### Calculated change in volume per atom and distance to the site's neighbours of point defects in crystals that contain germanium

The table below lists the change in volume per atom and distance to the site's neighbours of 9 point defects in crystals that contain germanium. All values were calculated with PBEsol in the unnamed plane-wave code.

| crystal | crystal structure | defect | change in volume (%) | mean distance to neighbours (Å) |
|---|---|---|---|---|
| Hf3Ge2 | P4/mbm | V-doped, cell of 30 atoms | -1.341 | 2.6861 |
| SiGe | zinc blende | P-doped, cell of 32 atoms | -1.171 | 2.3383 |
| MgGeN2 | Pna2_1 | C-doped, cell of 32 atoms | 1.099 | 2.0610 |
| Mn2IrGe | F-43m | As-doped, cell of 32 atoms | 0.200 | 2.5133 |
| Si3Ge | P3m1 | P-doped, cell of 36 atoms | -0.520 | 2.3690 |
| Si9Ge5 | R3m | As-doped, cell of 42 atoms | -0.008 | 2.4473 |
| GeS2 | Fdd2 | Se-doped, cell of 36 atoms | 0.767 | 2.3608 |
| Si2Ge2SnC | Cm | Bi-doped, cell of 36 atoms | 0.673 | 2.6948 |
| Ge | diamond | Mo-doped, cell of 54 atoms | 0.152 | 2.4674 |

The change in volume per atom was largest for C-doped MgGeN2, at 1.099 %, and smallest for V-doped Hf3Ge2, at -1.341 %. Ordering the crystals by change in volume per atom did not bring their distance to the site's neighbours into any evident pattern.